## Data brief: formation energy and effective hole mass of crystals that contain silicon

The table lists the formation energy and effective hole mass of 7 crystals that contain silicon, calculated with PBE+D3(BJ) in the unnamed code. Unlike the other columns, the mean atomic mass comes from the formula alone.

```
crystal	formation energy (eV/atom)	mean atomic mass (u)	hole mass (mₑ)
SiGeP2 (P3m1)	-0.052	40.7	0.48
SiGeP2 (Cm)	-0.074	40.7	0.32
LiSiH3O3 (Pna2_1)	-1.392	10.8	2.90
Si2SeS3 (Cm)	-0.651	38.6	1.56
SiGeS4 (Pbcm)	-0.556	38.2	1.59
TiSiS4 (P-4m2)	-0.888	34.0	1.05
SiPbN2 (P3m1)	-0.148	65.8	0.44
```

As a tendency, a higher mean atomic mass goes with a smaller effective hole mass. For Si2SeS3 and TiSiS4 the order is different: Si2SeS3 has the higher mean atomic mass (38.6 u versus 34.0 u), while its effective hole mass (1.56 mₑ) is larger than that of TiSiS4 (1.05 mₑ). Values of effective hole mass range from 0.32 mₑ for SiGeP2 (Cm) to 2.90 mₑ for LiSiH3O3.